What follows is a table of volume per atom and density for 11 crystals that contain phosphorus, computed with SevenNet-0+D3(BJ) in SevenNet. Unlike the other columns, the mean atomic mass follows from the formula alone. As with any calculation of this kind, it is not clear from these results whether all of these crystals can be made. Some have never been made.

| crystal | volume per atom (Å³) | density (g/cm³) | mean atomic mass (u) |
|---|---|---|---|
| Al2In4AsPN4 (Cm) | 17.3 | 5.4 | 56.3 |
| CdPSe3 (R-3) | 23.6 | 5.3 | 76.1 |
| InCuP2Se6 (P-31c) | 22.4 | 5.3 | 71.4 |
| Y4P2O3 (P-6m2) | 18.5 | 4.7 | 51.7 |
| CdP2 (P2_1/c) | 22.8 | 4.2 | 58.1 |
| Al2GaIn4P7 (R3m) | 23.1 | 4.1 | 57.1 |
| GaBP2 (P-4m2) | 15.1 | 3.9 | 35.6 |
| Ga3AsP2O12 (C2) | 13.3 | 3.7 | 29.9 |
| ZnP2O6 (C2/c) | 11.5 | 3.6 | 24.8 |
| Al5InAs3P3 (P1) | 22.2 | 3.5 | 47.3 |
| BP (wurtzite) | 11.4 | 3.0 | 20.9 |

Of all entries, CdPSe3 shows the largest volume per atom, 23.6 Å³, and BP the smallest, 11.4 Å³. Crystals with a higher mean atomic mass mostly have a larger volume per atom as well, though not in every case. Compare Al2In4AsPN4 with Al5InAs3P3: Al2In4AsPN4 has the higher mean atomic mass, 56.3 u against 47.3 u, while its volume per atom of 17.3 Å³ is smaller than the 22.2 Å³ of Al5InAs3P3. There is also a mismatch between InCuP2Se6 and Al2GaIn4P7. With 71.4 u, InCuP2Se6 has a higher mean atomic mass than Al2GaIn4P7 at 57.1 u, and still the volume per atom of InCuP2Se6, 22.4 Å³, is smaller than the 23.1 Å³ found for Al2GaIn4P7. Similar mean atomic mass doesn't guarantee similar volume per atom. For Al2In4AsPN4 and Al2GaIn4P7, the mean atomic mass is 56.3 u and 57.1 u, while the volume per atom is 17.3 Å³ and 23.1 Å³. For the 3 entries that contain oxygen, the mean volume per atom comes to 14.4 Å³. The remaining crystals average 19.7 Å³.